Table of bulk modulus and transverse speed of sound for crystals that contain bromine

Using UPET, the bulk modulus and transverse speed of sound of 21 crystals that contain bromine were calculated with PET-OMAD-S. The results are tabulated below. The mean atomic mass is not a calculated result. It follows directly from the chemical formula.

```
crystal                     bulk modulus (GPa)  transverse speed of sound (km/s)  mean atomic mass (u)
Pb4IBr7 (Cm)                              16.4                              1.00                126.25
Pt2BrN (P-4m2)                           121.7                              1.47                121.02
CsPbBr3 (cubic perovskite)                20.1                              1.25                115.96
CsPbBr2Cl (P4/mmm)                        21.9                              1.30                107.07
CsBr (rock salt)                          12.1                              1.20                106.41
Rb4I3Br (Pm-3m)                           10.4                              1.21                100.31
KHgBr3 (cubic perovskite)                 27.1                              1.29                 95.88
Cs2BrCl (R-3m)                            12.1                              1.30                 95.29
Cs2Cd2Br5Cl (I4/mmm)                      29.8                              1.70                 92.56
Cs2SeBr6 (Fm-3m)                           8.9                              1.25                 91.58
CsGeBr3 (R3m)                             13.5                              1.45                 89.05
Sr4IBr7 (Cm)                              13.6                              1.21                 86.39
RbBr (rock salt)                          12.4                              1.41                 82.69
RbBr (CsCl type)                          16.8                              1.53                 82.69
Cs2TeBr3Cl3 (Fmm2)                        10.8                              1.18                 82.16
LiAg3Br4 (Pm-3m)                          44.2                              1.34                 81.27
Na4I3Br (Pm-3m)                           16.9                              1.61                 69.07
K3AgBr4 (Pm-3m)                           17.1                              1.53                 68.10
Sr2BrN (R-3m)                             48.0                              2.48                 67.29
LiBr (rock salt)                          29.8                              2.29                 43.42
Li4BrCl3 (Pm-3m)                          34.0                              2.89                 26.75
```

In general, the bulk modulus is higher where the transverse speed of sound is higher. Not all crystals follow this pattern. For CsGeBr3, the transverse speed of sound is 1.45 km/s and thus higher than the 1.25 km/s of CsPbBr3, while the bulk modulus of CsGeBr3 (13.5 GPa) is lower than that of CsPbBr3 (20.1 GPa). The highest bulk modulus in the table is found for Pt2BrN (121.7 GPa), the lowest for Cs2SeBr6 (8.9 GPa). For Pt2BrN and CsGeBr3, the values of transverse speed of sound lie close together (1.47 km/s, 1.45 km/s), whereas those of bulk modulus do not (121.7 GPa, 13.5 GPa).